### Crystals of two elements compared by density, volume per atom and density of states near the Fermi level

The table below lists the density, volume per atom and density of states near the Fermi level of 7 crystals of two elements, all calculated with PBEsol in Quantum ESPRESSO 7.5.

\begin{tabular}{lrrr}
\hline
crystal & density (g/cm³) & volume per atom (Å³) & DOS within 0.2 eV of the Fermi level (states/eV per atom) \\
\hline
Li4Mg (C2/m) & 0.856 & 20.211 & 0.50 \\
Nb3Ge (Pm-3n) & 8.764 & 16.643 & 1.39 \\
YSi2 (R-3m) & 3.942 & 20.369 & 0.43 \\
Si3Sn (Fm-3m) & 4.803 & 17.542 & 0.53 \\
NbC (P3m1) & 6.373 & 13.668 & 0.77 \\
PtRu2 (C2/m) & 15.861 & 13.862 & 0.94 \\
CoRu2 (Fmmm) & 11.210 & 12.891 & 1.57 \\
\hline
\end{tabular}

As a rule, a larger volume per atom goes along with a lower density of states near the Fermi level in this table, though it doesn't hold for every pair. One exception is Nb3Ge compared with NbC: the volume per atom of Nb3Ge is larger (16.643 Å³ against 13.668 Å³), but its density of states near the Fermi level is higher, at 1.39 states/eV per atom against 0.77 states/eV per atom.